Table of single layers with effective hole mass and effective electron mass

We calculate effective hole mass and effective electron mass for 8 single layers with PBE, running GPAW, and list the results below. The structures come from an earlier relaxation with PBE+D3(BJ), a different method from the one used here.

| crystal | hole mass (mₑ) | electron mass (mₑ) |
|---|---|---|
| Sb4Te3Se3 | 0.6 | 0.11 |
| Ga2TeSe | 0.2 | 0.16 |
| Sn3Se4S2 | 0.8 | 0.34 |
| Ga2InSe2S | 2.5 | 0.20 |
| HfSeS | 0.2 | 0.36 |
| Ga2SeS | 2.9 | 0.20 |
| GeSn2Se6 | 0.3 | 0.31 |
| WS2 | 0.4 | 0.32 |

The 3 crystals that contain gallium have a mean effective hole mass of 1.9 mₑ. The others average 0.5 mₑ. The effective electron mass does not follow the effective hole mass in any clear way here.